The following 16 crystals that contain caesium were calculated with PBEsol, using GPAW. For each crystal the table shows the formation energy, density, volume per atom and band gap.

```
crystal                    formation energy (eV/atom)  density (g/cm³)  volume per atom (Å³)  band gap (eV)
CsKMnF4 (I4mm)                                -2.5285              4.0                 18.12            1.5
Cs2SnF6 (P-3m1)                               -2.7892              4.8                 19.01            5.6
CsLiSe2 (P6_3/mmc)                            -0.6753              4.0                 30.57            1.0
Cs4CdNi3F12 (R-3m)                            -2.2121              5.3                 16.35            1.1
CsTaCl3 (P6_3/mmc)                            -1.3310              5.3                 26.37            0.0
CsCdI2Br (Fmmm)                               -1.1800              5.1                 37.76            1.2
CsKSnF6 (P3m1)                                -2.7577              4.3                 17.50            5.5
Cs2HfVBr6 (P-3m1)                             -1.4155              5.4                 30.13            0.0
CsNa3 (P4/mmm)                                 0.0384              1.7                 50.77            0.0
Cs2KLiCl4 (P4mm)                              -1.9366              2.7                 34.43            3.9
Cs2Pb3Bi (R-3m)                               -0.2345              8.2                 36.86            0.0
CsTiI3 (cubic perovskite)                     -1.1444              5.0                 37.06            0.0
Cs2AlInBr4Cl2 (I4/mmm)                        -1.5285              4.0                 32.97            2.0
CsInBrCl (P4mm)                               -1.3161              4.8                 31.55            2.5
Cs4AgRhC4 (P-3m1)                              0.2343              4.5                 28.98            1.0
CsTiBr3 (P6_3/mmc)                            -1.5650              4.7                 29.84            0.0
```

Of all the crystals listed, CsNa3 has the largest volume per atom, at 50.77 Å³. The smallest value belongs to Cs4CdNi3F12, at 16.35 Å³. The volume per atom and the formation energy tend to go together in this table: a larger volume per atom usually comes with a higher formation energy. Cs2KLiCl4 and Cs4AgRhC4 go against this trend. Cs2KLiCl4 has the larger volume per atom of the two (34.43 Å³ against 28.98 Å³), yet its formation energy (-1.9366 eV/atom) is lower than that of Cs4AgRhC4 (0.2343 eV/atom). Cs2SnF6 is a further exception. Its volume per atom is larger than that of Cs4CdNi3F12 (19.01 Å³ against 16.35 Å³), yet its formation energy is lower than that of Cs4CdNi3F12 (-2.7892 eV/atom against -2.2121 eV/atom).